Crystals of two elements, computed formation energy and density

Calculations with r2SCAN in VASP 6.6.1 gave formation energy and density for 13 crystals of two elements. The results are listed below.

| crystal | formation energy (eV/atom) | density (g/cm³) |
|---|---|---|
| Mg3P2 (Pn-3m) | -0.6248 | 2.1 |
| B2Se3 (P3_121) | -0.0463 | 3.9 |
| BaC2 (R-3m) | -0.0743 | 4.5 |
| SnO2 (P3_121) | -1.4736 | 5.0 |
| Mg2Pb (antifluorite) | -0.1783 | 5.3 |
| Al5Pt (P4/mmm) | -0.3303 | 5.9 |
| Al3Pd2 (P-3m1) | -0.8166 | 6.1 |
| Al3W (I4/mmm) | -0.1302 | 7.4 |
| In6Rh (P4/mmm) | -0.1415 | 7.8 |
| TiCu7 (P-6m2) | 0.0444 | 8.4 |
| Au2O3 (Fdd2) | -0.1703 | 11.1 |
| Hf3C2 (P6_3/mmc) | -0.9059 | 12.3 |
| TiPt (CsCl type) | -0.8490 | 12.7 |

No clear link between the density and the formation energy appears here. The formation energy is highest for TiCu7 (0.0444 eV/atom) and lowest for SnO2 (-1.4736 eV/atom).